Calculations with PBE+D3 in CP2K 2026.2 give the electron affinity, band gap and ionisation energy for each of the 13 films with (11-20) faces in the table. The crystal structures were relaxed beforehand with PBEsol.

```
crystal             crystal structure             film  electron affinity (eV)  band gap (eV)  ionisation energy (eV)
AlInO3(11-20)                     R3c           10.3 Å                    4.86            1.9                   6.734
MgZnO2(11-20)                    P3m1            8.2 Å                    3.55            2.2                   5.731
Cd2TeSe(11-20)                    R3m            4.5 Å                    3.49            2.0                   5.534
Al2GaN3(11-20)                   P3m1            9.4 Å                    3.36            2.3                   5.635
GaInSb2(11-20)                   P3m1            8.9 Å                    3.73            0.9                   4.676
LaAlO3(11-20)                    R-3c            5.4 Å                    2.04            3.8                   5.818
AlInAsP(11-20)                   P3m1            8.1 Å                    3.91            1.5                   5.401
Ge3Sn(11-20)                      R3m  6.3 Å, H-capped                    3.63            1.1                   4.694
Ga2In3As2P3(11-20)                R3m            6.1 Å                    4.68            0.5                   5.171
CsBrF6(11-20)                     R-3            4.0 Å                    4.36            3.7                   8.108
Al2AsP(11-20)                     R3m            5.9 Å                    5.08            0.3                   5.364
CdO(11-20)                   wurtzite            7.3 Å                    5.16            0.8                   5.927
GaIn4As3P2(11-20)                 R3m            8.4 Å                    3.93            1.1                   5.026
```

- There is a general trend in the table. When the electron affinity is larger, the band gap is in most cases smaller.
- The trend does not hold for AlInO3(11-20) and GaInSb2(11-20). Although AlInO3(11-20) has the larger electron affinity, 4.86 eV compared with 3.73 eV, its band gap of 1.9 eV is larger than that of GaInSb2(11-20), 0.9 eV.
- Averaged over the 4 crystals that contain phosphorus, the band gap comes to 0.8 eV, compared with 2.1 eV for the rest.
- With 3.8 eV, the band gap of LaAlO3(11-20) is the largest in the table. The band gap of Al2AsP(11-20), 0.3 eV, is the smallest.